**Calculated elastic constant C11 and minimum optical phonon frequency of crystals that contain barium**

The following table contains the calculated elastic constant C11 and minimum optical phonon frequency for 10 crystals that contain barium. All values were obtained with LDA in VASP 6.6.1.

```
crystal    structure  C11 (GPa)  min. optical phonon at Γ (cm⁻¹)
CsBa2PI2       P-6m2      37.02                            39.21
CsBa2PBr2      P-6m2      41.82                            38.61
CsBa2PCl2      P-6m2      46.42                            37.52
BaCa2Bi2       P-3m1      55.26                            55.70
Ba2NCl          R-3m      76.56                            68.50
Ba2TiNbS6      P-3m1     103.22                           -73.94
BaSn2PbO6     P4/mmm     308.50                           -85.56
BaHf2PbO6     P4/mmm     375.84                           -80.88
BaSrHf2O6      Fm-3m     390.93                          -140.47
BaCaHf2O6     P4/mmm     391.17                          -142.93
```

- Of the crystals in the table, BaCaHf2O6 had the highest elastic constant C11 (391.17 GPa) and CsBa2PI2 the lowest elastic constant C11 (37.02 GPa).
- When the crystals were compared pairwise, the one with the higher minimum optical phonon frequency usually had the lower elastic constant C11.
- For Ba2NCl and CsBa2PBr2, the relation was reversed: Ba2NCl had the higher minimum optical phonon frequency (68.50 cm⁻¹, compared with 38.61 cm⁻¹), yet its elastic constant C11 (76.56 GPa) was higher than that of CsBa2PBr2 (41.82 GPa).

The table reports imaginary phonon frequencies with a negative sign. A structure with any such frequency was taken to be unstable in that form. These results do not indicate whether every crystal can be made. Some of the structures exist only as theoretical proposals.